None of the numbers in this table were measured. They are the density and volume per atom of 15 crystals of three elements, computed with MACE-MPA-0 in MACE. One column is different in kind: the mean atomic mass is simply worked out from the formula of each crystal.

```
crystal            mean atomic mass (u)  density (g/cm³)  volume per atom (Å³)
TiVO3 (R-3)                          29            4.468                  10.9
Zr3MoN4 (Cmmm)                       53            7.510                  11.8
ZrTi3O8 (C222)                       30            3.984                  12.6
Ga2InN3 (Imm2)                       49            6.328                  13.0
LiGa2Ru (Heusler)                    62            7.520                  13.7
Nb5Cu4Si4 (I4/m)                     64            7.348                  14.4
RuMo2Si6 (P-3m1)                     51            5.725                  14.9
Ti2SnC (P6_3/mmc)                    57            6.250                  15.0
ZrTiSi2 (Pm)                         49            4.982                  16.3
Ce2NiSi3 (P-6m2)                     71            6.034                  19.4
ZnIrAs2 (R3m)                       102            7.594                  22.3
GeSnO4 (P-6m2)                       43            2.773                  25.5
Pb8Se5S3 (Pmm2)                     134            7.654                  29.1
SrCaCd2 (Heusler)                    88            4.665                  31.4
Ba2ZnBi2 (Ibam)                     152            6.523                  38.6
```

The largest volume per atom belongs to Ba2ZnBi2 (38.6 Å³), while TiVO3 has the smallest (10.9 Å³). The mean atomic mass and the volume per atom are broadly linked, in that crystals with a higher mean atomic mass mostly show a larger volume per atom. One exception is LiGa2Ru. Its mean atomic mass of 62 u is higher than the 43 u of GeSnO4, but its volume per atom, at 13.7 Å³, is smaller than that of GeSnO4, at 25.5 Å³. If we separate the 4 crystals that contain titanium from the rest, the mean volume per atom comes to 13.7 Å³ for that group and 21.3 Å³ for the others.